Calculated with PBE in the unnamed plane-wave code, the density of states near the Fermi level and maximum zone-centre phonon frequency without LO shift of 12 crystals of four elements are set out below.

| crystal | DOS within 0.2 eV of the Fermi level (states/eV per atom) | max. phonon at Γ, no LO shift (cm⁻¹) |
|---|---|---|
| BaSrCd4Sb4 (P2/m) | 0.04 | 133 |
| AlSb2AsP2 (P3m1) | 0.08 | 482 |
| Si3Ge3Sn2C2 (Cm) | 0.10 | 706 |
| HfTiSbP (P6_3mc) | 0.28 | 382 |
| Na4Zn2CS2 (P4/mmm) | 0.30 | 339 |
| LiOsGe2O6 (Fm-3m) | 0.30 | 808 |
| Ca2LiOsO6 (Fm-3m) | 0.43 | 810 |
| Na2CrFeF6 (C2/m) | 0.44 | 464 |
| SrCaRu2O6 (I-42m) | 0.46 | 643 |
| ScZn2AuPd4 (R-3m) | 0.47 | 235 |
| Al2In2CoAu (R-3m) | 0.52 | 337 |
| Zr2V2WMo (C2/m) | 1.15 | 312 |

- The maximum zone-centre phonon frequency without LO shift ranges from 133 cm⁻¹ for BaSrCd4Sb4 to 810 cm⁻¹ for Ca2LiOsO6.
- No clear pattern links the maximum zone-centre phonon frequency without LO shift to the density of states near the Fermi level in these data.
- The 3 crystals that contain oxygen have a mean maximum zone-centre phonon frequency without LO shift of 754 cm⁻¹, against 377 cm⁻¹ for the rest.

Whether every crystal listed here can actually be made is not established by these calculations. Some are known only on paper.